Calculations with WC in SIESTA 5.4.2 give the densities of states near the Fermi level of the 7 crystals with the rutile structure listed below. Before these calculations, all structures were relaxed with a different method, r2SCAN. No calculation enters the mean atomic mass, which is fixed by the formula of each crystal.

| crystal | DOS within 0.2 eV of the Fermi level (states/eV per atom) | mean atomic mass (u) |
|---|---|---|
| Si2N | 0.3 | 23.39 |
| AuO2 | 0.3 | 76.32 |
| TaO2 | 0.4 | 70.98 |
| VO2 | 0.5 | 27.65 |
| NbO2 | 0.5 | 41.63 |
| RuO2 | 0.6 | 44.36 |
| Mo2N | 0.7 | 68.64 |

For these crystals, the density of states near the Fermi level and the mean atomic mass appear unrelated.